Crystals that contain aluminium and their calculated formation energy and band gap

The following table contains formation energy and band gap for 10 crystals that contain aluminium. The values were calculated with GPAW 26.7.0 at the r2SCAN level.

| crystal | structure | formation energy (eV/atom) | band gap (eV) |
|---|---|---|---|
| AlCuPd2 | P4/mmm | −0.62 | 0.0 |
| AlCd7 | P4/mmm | 0.08 | 0.0 |
| MgAlAu2 | P6_3/mmc | −0.54 | 0.0 |
| Al7Ga | Fm-3m | 0.03 | 0.0 |
| Al12W | Im-3 | −0.07 | 0.0 |
| AlNi4 | I4/m | −0.28 | 0.0 |
| AlGaIn3Sb5 | Pm | −0.24 | 0.3 |
| Al2CuAsSe2 | I-4m2 | −0.70 | 1.1 |
| CdAl2O4 | spinel | −2.66 | 3.4 |
| Al5InN6 | C2/m | −1.03 | 4.2 |

Crystals with a larger band gap tend to have a lower formation energy. This tendency is not followed by AlGaIn3Sb5 and AlCuPd2. Although AlGaIn3Sb5 has the larger band gap (0.3 eV against 0.0 eV), its formation energy is higher (−0.24 eV/atom against −0.62 eV/atom). The formation energy ranges from −2.66 eV/atom for CdAl2O4 to 0.08 eV/atom for AlCd7.